## Table of gap between filled and empty levels and defect formation energy for tellurium vacancies

The table below lists the gap between filled and empty levels and defect formation energy of 15 tellurium vacancies, as calculated with rVV10 in the unnamed plane-wave code.

<table>
<tr><th>crystal</th><th>crystal structure</th><th>defect</th><th>gap between filled and empty levels (eV)</th><th>defect formation energy (eV)</th></tr>
<tr><td>Mo2Te3S</td><td>P3m1</td><td>Te vacancy (site 2 of 3), cell of 23 atoms</td><td>0.142</td><td>2.3</td></tr>
<tr><td>W4Te7Se</td><td>P3m1</td><td>Te vacancy (site 6 of 7), cell of 35 atoms</td><td>0.373</td><td>2.5</td></tr>
<tr><td>WMo3Te8</td><td>P-6m2</td><td>Te vacancy (site 4 of 4), cell of 35 atoms</td><td>0.386</td><td>1.9</td></tr>
<tr><td>Ge4SnTe4S</td><td>R3m</td><td>Te vacancy (site 2 of 4), cell of 29 atoms</td><td>0.000</td><td>2.4</td></tr>
<tr><td>ScGe2SbTe5</td><td>P3m1</td><td>Te vacancy (next to 3 Ge), cell of 35 atoms</td><td>0.352</td><td>2.1</td></tr>
<tr><td>Sc2Ge2Te5</td><td>P-3m1</td><td>Te vacancy (next to 3 Ge and 3 Sc), cell of 35 atoms</td><td>0.456</td><td>2.3</td></tr>
<tr><td>GeSb2Te2Se2</td><td>R3m</td><td>Te vacancy (3-fold site), cell of 27 atoms</td><td>0.205</td><td>1.4</td></tr>
<tr><td>Bi2Sb2Te5S</td><td>Cm</td><td>Te vacancy (site 1 of 5), cell of 29 atoms</td><td>0.234</td><td>1.4</td></tr>
<tr><td>Bi4Te3Se3</td><td>R3m</td><td>Te vacancy (site 1 of 3), cell of 29 atoms</td><td>0.310</td><td>1.6</td></tr>
<tr><td>W3MoTe4Se4</td><td>Pm</td><td>Te vacancy (site 2 of 4), cell of 23 atoms</td><td>0.000</td><td>2.5</td></tr>
<tr><td>GeSb2Te3Se</td><td>R3m</td><td>Te vacancy (next to 6 Sb), −1.5% biaxial strain in the (0001) plane, cell of 27 atoms</td><td>0.030</td><td>1.4</td></tr>
<tr><td>Mo4Te3Se3S2</td><td>P3m1</td><td>Te vacancy (site 1 of 3), cell of 35 atoms</td><td>0.000</td><td>1.7</td></tr>
<tr><td>Ge2SnSb6Te9S3</td><td>Cm</td><td>Te vacancy (site 6 of 6), cell of 41 atoms</td><td>0.000</td><td>1.7</td></tr>
<tr><td>GeBi2Te4</td><td>R-3m</td><td>Te vacancy (3-fold site), cell of 27 atoms</td><td>0.406</td><td>1.5</td></tr>
<tr><td>WMoTe4</td><td>P-6m2</td><td>Te vacancy (next to 3 Mo), cell of 23 atoms</td><td>0.127</td><td>2.7</td></tr>
</table>

For this set, the defect formation energy and the gap between filled and empty levels appear to be unrelated. Of the crystals in the table, 5 contain sulfur. Their mean gap between filled and empty levels is 0.075 eV, and that of the others 0.265 eV. Only neutral defects are treated, and the exchange of atoms is taken with respect to the pure elements.